### Results for films that contain barium: surface energy, minimum direct gap and ionisation energy

LDA calculations in VASP 6.6.1 gave the surface energy, minimum direct gap and ionisation energy listed here for 8 films that contain barium.

```
crystal            crystal structure    film  surface energy (J/m²)  minimum direct gap (eV)  ionisation energy (eV)
Ba2PCl(11-20)                   R-3m   9.1 Å                    0.7                     1.04                     3.2
BaSrCuBrO2(11-20)                R3m   4.1 Å                    0.6                     1.56                     3.3
BaSnS2(010)                   P2_1/c  17.8 Å                    0.3                     1.73                     3.8
BaCa2Sb2(11-20)                P-3m1  10.2 Å                    0.7                     1.20                     4.0
BaS(110)                   rock salt  13.3 Å                    0.8                     1.76                     4.0
Ba2SnO4(001)                  I4/mmm  19.8 Å                    0.6                     2.78                     4.1
BaCO3(001)                      Pnma  17.7 Å                    0.6                     3.67                     4.4
BaBiClO2(100)                   Cmcm   5.8 Å                    0.9                     2.48                     6.5
```

A tendency showed between minimum direct gap and ionisation energy: the two mostly rose together. Against this tendency, BaSnS2(010) had a larger minimum direct gap than BaCa2Sb2(11-20) (1.73 eV and 1.20 eV) but a lower ionisation energy (3.8 eV and 4.0 eV).